We report the density, formation energy, bulk modulus and volume per atom of 11 crystals of space group Fm-3m, calculated at the r2SCAN level with the unnamed code.

```
crystal    density (g/cm³)  formation energy (eV/atom)  bulk modulus (GPa)  volume per atom (Å³)
K2AlAgCl6             2.81                     -1.7488                33.8                  25.2
Au7Pd                17.96                     -0.0494               157.0                  17.2
Cu6PtAs              10.69                     -0.0399               162.1                  12.7
Ba2NbRuO6             7.05                     -2.6914               180.6                  13.3
BaLaZr2O6             6.31                     -3.4627               168.8                  14.6
Cu6PdPt              11.39                     -0.1362               179.7                  12.4
SrCaTi2O6             4.54                     -3.4188               192.0                  11.7
CaMnF6                2.62                     -3.2865                64.7                  16.6
SrNb2PbO6             7.22                     -2.6349               192.7                  13.3
MnZnF6                3.54                     -2.6317                99.0                  13.7
Ta3Nb                14.62                      0.0093               195.2                  18.1
```

The density and the formation energy broadly rise together: where the density is higher, the formation energy is mostly higher. The trend does not hold for Ba2NbRuO6 and K2AlAgCl6. Although Ba2NbRuO6 has the higher density (7.05 g/cm³ versus 2.81 g/cm³), its formation energy of -2.6914 eV/atom is lower than the -1.7488 eV/atom of K2AlAgCl6. We see the same departure for BaLaZr2O6 compared with CaMnF6. The density is higher for BaLaZr2O6 (6.31 g/cm³ against 2.62 g/cm³), yet the formation energy is lower for BaLaZr2O6 (-3.4627 eV/atom against -3.2865 eV/atom). At the two ends of the formation energy range sit Ta3Nb, with 0.0093 eV/atom, and BaLaZr2O6, with -3.4627 eV/atom. The 4 crystals that contain oxygen have a mean formation energy of -3.0519 eV/atom, compared with -1.1262 eV/atom for the rest.